Calculated change in volume per atom and distance to the site's neighbours for aluminium-doped crystals

The table below lists the change in volume per atom and distance to the site's neighbours of 9 aluminium-doped crystals, which I calculated with PET-OMat-S in UPET 0.3.1.

```
crystal      crystal structure                      defect  change in volume (%)  mean distance to neighbours (Å)
GaCuSe2                   P3m1  Al-doped, cell of 36 atoms                  -0.2                            2.469
Co3Ni2Si10                C2/m  Al-doped, cell of 45 atoms                   0.4                            2.391
MnCdO2                    R-3m  Al-doped, cell of 28 atoms                  -1.3                            2.004
InNi                 CsCl type  Al-doped, cell of 32 atoms                  -1.2                            2.558
ZnO                  rock salt  Al-doped, cell of 32 atoms                  -0.3                            1.979
GaP                   wurtzite  Al-doped, cell of 48 atoms                   0.0                            2.381
CoSi                     P2_13  Al-doped, cell of 32 atoms                   0.6                            2.567
Ni3PtSi2Ge2               Amm2  Al-doped, cell of 32 atoms                   2.1                            2.685
Sc5In3N8                    Cm  Al-doped, cell of 32 atoms                  -2.2                            2.173
```

As a rule in this table, a larger change in volume per atom goes together with a larger distance to the site's neighbours. One pair that does not fit is Al-doped GaP (change in volume per atom 0.0 %, distance to the site's neighbours 2.381 Å) and Al-doped InNi (change in volume per atom -1.2 %, distance to the site's neighbours 2.558 Å). The change in volume per atom of Al-doped GaP is larger, and still its distance to the site's neighbours is smaller.

The 3 crystals that contain silicon have a mean distance to the site's neighbours of 2.548 Å, the others one of 2.261 Å. Al-doped Ni3PtSi2Ge2 has the largest distance to the site's neighbours in the table, 2.685 Å, and Al-doped ZnO has the smallest distance to the site's neighbours, 1.979 Å.